## Calculated effective electron mass and band gap for crystals that contain oxygen

This table collects 6 crystals that contain oxygen. Their effective electron mass and band gap were calculated with the unnamed plane-wave code at the r2SCAN+D3(BJ)-ATM level. Structure relaxation was done in an earlier step, using PBEsol. Keep in mind that the mean atomic mass comes from the chemical formula, not from the calculations.

| crystal | mean atomic mass (u) | electron mass (mₑ) | band gap (eV) |
|---|---|---|---|
| AlBi3O6 (Imm2) | 75 | 0.768 | 1.54 |
| ScInSiGeO7 (P1) | 34 | 0.448 | 4.03 |
| Y3AlO6 (Cm) | 39 | 0.520 | 4.11 |
| K4IrO4 (I4/m) | 46 | 4.404 | 0.95 |
| Li2VAlO4 (Pmmn) | 19 | 4.900 | 0.74 |
| AlIn3O6 (Cm) | 47 | 0.227 | 1.74 |

- As a rule of thumb for this set, the larger the band gap, the smaller the effective electron mass, with some exceptions.
- One exception is Y3AlO6. Its band gap is larger than that of AlIn3O6 (4.11 eV against 1.74 eV), yet its effective electron mass is larger (0.520 mₑ against 0.227 mₑ).
- At the upper end of the band gap range is Y3AlO6, with 4.11 eV. At the lower end is Li2VAlO4, with 0.74 eV.